Listed here are 10 crystals of four elements together with their band gap, density of states near the Fermi level, mean nearest-neighbour distance and formation energy, each obtained from a vdW-DF3-opt2 calculation in Quantum ESPRESSO.

```
crystal     structure  band gap (eV)  DOS within 0.2 eV of the Fermi level (states/eV per atom)  mean nearest-neighbour distance (Å)  formation energy (eV/atom)
Hf2TeSe2S        P3m1            0.0                                                      0.219                                 2.66                      −1.323
ZrTa2MoSi2       Fmm2            0.0                                                      0.649                                 2.61                      −0.507
Pt2TeSe2S        P3m1            0.0                                                      0.327                                 2.54                      −0.368
CuGeAsTe          R3m            0.0                                                      0.305                                 2.45                       0.013
Nb2PdSe2S4       C2/m            0.0                                                      0.175                                 2.44                      −0.910
CuGeAsSe          R3m            0.0                                                      0.180                                 2.38                      −0.118
BeAg2PbS4       I-42m            0.0                                                      0.431                                 2.27                      −0.397
TiNb2WC4         P3m1            0.0                                                      0.559                                 2.08                      −0.105
TiNb2GeC4        P3m1            0.0                                                      0.457                                 2.04                       0.095
TiNb2SiC4        P3m1            0.0                                                      0.489                                 2.00                      −0.042
```

In general, the mean nearest-neighbour distance tends to be smaller where the formation energy is higher, though not in every case. CuGeAsTe goes against this trend. Its formation energy is higher than that of BeAg2PbS4, 0.013 eV/atom against −0.397 eV/atom. Yet its mean nearest-neighbour distance is larger, 2.45 Å against 2.27 Å.

A further case of this kind is Pt2TeSe2S compared with Nb2PdSe2S4. Although Pt2TeSe2S has the higher formation energy of the two, at −0.368 eV/atom against −0.910 eV/atom, its mean nearest-neighbour distance is larger, at 2.54 Å against 2.44 Å. The mean nearest-neighbour distance is largest for Hf2TeSe2S and smallest for TiNb2SiC4, with values of 2.66 Å and 2.00 Å.